## Table of formation energy and mean nearest-neighbour distance for crystals of space group C2/m that contain silver

This entry lists 9 crystals of space group C2/m that contain silver together with their formation energy and mean nearest-neighbour distance, which I obtained from PET-MAD-S 1.6 calculations in UPET 0.3.1.

```
crystal    formation energy (eV/atom)  mean nearest-neighbour distance (Å)
NaAg4I5                         -0.62                                 3.07
NaAg4Br5                        -0.81                                 2.90
K4AgAuP2                        -0.54                                 2.87
Al5Ag                            0.00                                 2.81
NaAg4Cl5                        -0.94                                 2.78
Ag2Pt3                           0.05                                 2.76
ZnAg                            -0.05                                 2.73
AgPS3                           -0.27                                 2.15
Ti2Ag5F13                       -2.43                                 2.06
```

- As far as I can tell, the formation energy and the mean nearest-neighbour distance vary independently in this table.
- NaAg4I5 has the largest mean nearest-neighbour distance in the table, 3.07 Å, and Ti2Ag5F13 the smallest, 2.06 Å.
- In the series NaAg4Cl5 2.78 Å, NaAg4Br5 2.90 Å, NaAg4I5 3.07 Å, where only one element changes down its group, the mean nearest-neighbour distance increases every time.